**Summary of computed band gap, effective electron mass and effective hole mass for crystals of space group Cm that contain tellurium**

For 8 crystals of space group Cm that contain tellurium, the band gap, effective electron mass and effective hole mass were calculated with HSE06 using VASP 6.6.1. The results are given in the table below. Before the properties were calculated, each structure had been relaxed at the PBEsol level.

```
crystal,band gap (eV),electron mass (mₑ),hole mass (mₑ)
ZnCd3Te4,1.7,0.11,0.28
MgZnCd2Te4,2.0,0.13,0.30
Cd4Te2SeS,1.4,0.12,0.36
Zn4Te2SeS,1.9,0.17,0.37
Mg2ZnHgTe4,1.8,0.14,0.38
Mg2ZnCdTe4,2.4,0.16,0.40
Mg3ZnTe4,2.6,0.19,0.40
Mg2ZnPbTe4,1.7,0.34,0.53
```

- The effective hole mass ranged from 0.28 mₑ for ZnCd3Te4 to 0.53 mₑ for Mg2ZnPbTe4.
- The effective electron mass tended to be larger where the effective hole mass was larger, with some exceptions.
- For Cd4Te2SeS and MgZnCd2Te4, the relation was reversed: Cd4Te2SeS had the larger effective hole mass (0.36 mₑ, compared with 0.30 mₑ), yet its effective electron mass (0.12 mₑ) was smaller than that of MgZnCd2Te4 (0.13 mₑ).
- The 4 crystals that contain cadmium had a mean effective hole mass of 0.34 mₑ, compared with 0.42 mₑ for the remainder.